We calculated the mean nearest-neighbour distance and density of 9 crystals that contain antimony. The method was PBE, and the program was Quantum ESPRESSO 7.5. The results fill the table below. One column needs no calculation. The mean atomic mass comes straight from the formula. Calculations like these cannot tell whether every one of these crystals can actually be made. Some exist only on paper.

<table>
<tr><th>crystal</th><th>mean nearest-neighbour distance (Å)</th><th>density (g/cm³)</th><th>mean atomic mass (u)</th></tr>
<tr><td>CaCd2Sb2 (P-3m1)</td><td>2.9783</td><td>5.763</td><td>101.68</td></tr>
<tr><td>MgZn5Sb4 (P-42m)</td><td>2.7512</td><td>5.294</td><td>83.82</td></tr>
<tr><td>In5SbP4 (Imm2)</td><td>2.6086</td><td>4.811</td><td>81.98</td></tr>
<tr><td>V6BiSb (P-6m2)</td><td>2.5765</td><td>8.280</td><td>79.55</td></tr>
<tr><td>Ga2SbAs (R3m)</td><td>2.5400</td><td>5.215</td><td>84.03</td></tr>
<tr><td>Ga3SbAsP (Imm2)</td><td>2.4927</td><td>4.901</td><td>72.80</td></tr>
<tr><td>InBSb2 (R3m)</td><td>2.4516</td><td>5.736</td><td>92.29</td></tr>
<tr><td>Sr2NbSbO6 (P4/mmm)</td><td>2.2204</td><td>5.486</td><td>48.59</td></tr>
<tr><td>NaLiSb2F12 (R-3m)</td><td>1.9591</td><td>2.964</td><td>31.34</td></tr>
</table>

The mean nearest-neighbour distance ranges from 1.9591 Å for NaLiSb2F12 up to 2.9783 Å for CaCd2Sb2. The mean nearest-neighbour distance and the mean atomic mass tend to rise together. Where the mean nearest-neighbour distance is larger, the mean atomic mass is usually higher too. In5SbP4 and InBSb2 go against the trend. The mean nearest-neighbour distance is 2.6086 Å for In5SbP4 and 2.4516 Å for InBSb2. But the mean atomic mass is 81.98 u for In5SbP4 and 92.29 u for InBSb2, so it is lower for In5SbP4.